The table lists work function, surface energy, density of states near the Fermi level and mean nearest-neighbour distance for 9 films with (110) faces, all calculated with PBE in Quantum ESPRESSO.

```
crystal        crystal structure   film  work function (eV)  surface energy (J/m²)  DOS within 0.2 eV of the Fermi level (states/eV per atom)  mean nearest-neighbour distance (Å)
HfTiCN(110)               P4/mmm  9.0 Å               3.204                   1.30                                                      0.256                               2.1472
Hf2Ta3C5(110)             I4/mmm  9.1 Å               3.535                   1.49                                                      0.238                               2.1788
CoMoSi(110)         half-Heusler  5.9 Å               4.721                   2.00                                                      0.617                               2.3270
MnFeCoPt(110)               P4mm  4.1 Å               4.712                   1.81                                                      0.597                               2.4479
MnNi2Ge(110)             Heusler  8.2 Å               4.529                   1.30                                                      0.663                               2.4709
WSi2(110)                 I4/mmm  9.1 Å               4.331                   2.25                                                      0.504                               2.5347
Al2RhRu(110)              P4/mmm  4.2 Å               4.726                   2.23                                                      1.034                               2.5587
ScCu(110)              CsCl type  4.6 Å               3.470                   1.24                                                      1.052                               2.6105
Ti2ZnPd(110)                P4mm  6.8 Å               4.372                   1.67                                                      1.099                               2.6357
```

Where the mean nearest-neighbour distance is larger, the density of states near the Fermi level tends to be higher as well. The trend fails for WSi2(110) and CoMoSi(110). Although the mean nearest-neighbour distance of WSi2(110) is larger (2.5347 Å, against 2.3270 Å), its density of states near the Fermi level is lower, at 0.504 states/eV per atom against 0.617 states/eV per atom. Of all entries, Ti2ZnPd(110) shows the largest mean nearest-neighbour distance (2.6357 Å) and HfTiCN(110) the smallest (2.1472 Å).